Covered here: 15 crystals that contain carbon, each with its density of states near the Fermi level and maximum atomic spin moment as calculated by r2SCAN in the unnamed plane-wave code.

```
crystal             DOS within 0.2 eV of the Fermi level (states/eV per atom)  max. spin moment of an atom (μB)
VSi3C4 (P3m1)                                                             0.2                              0.63
Ti3CrCN3 (Cm)                                                             0.3                              2.08
ErNbInC (P6_3mc)                                                          0.4                              2.96
TiV2CN2 (P-6m2)                                                           0.4                              0.48
Cr2CN (P4/mmm)                                                            0.4                              2.34
Mn2C (I4/mcm)                                                             0.6                              2.65
AlFe6SnC2 (Fm-3m)                                                         0.7                              2.02
TiCo6AgC2 (P4/mmm)                                                        0.5                              1.58
Pr3CdC (Pm-3m)                                                            3.1                              2.14
Fe6Ge2C (P-62m)                                                           0.4                              2.49
Mn4C3O (R-3m)                                                             0.4                              3.20
Cr4C3N (Pm-3m)                                                            0.4                              2.12
Ti3V3C4 (P3m1)                                                            0.4                              0.71
TaCrMoC3 (P3m1)                                                           0.4                              2.13
AlFe3C (Pm-3m)                                                            0.7                              1.95
```

Between maximum atomic spin moment and density of states near the Fermi level, the table shows no evident link. Similar maximum atomic spin moment need not mean similar density of states near the Fermi level: Pr3CdC (2.14 μB, 3.1 states/eV per atom) and Cr4C3N (2.12 μB, 0.4 states/eV per atom) show this. Splitting the table, the 3 crystals that contain vanadium average 0.61 μB in maximum atomic spin moment, while the others average 2.31 μB.

These calculations leave open whether each crystal can be made. Some are known only on paper.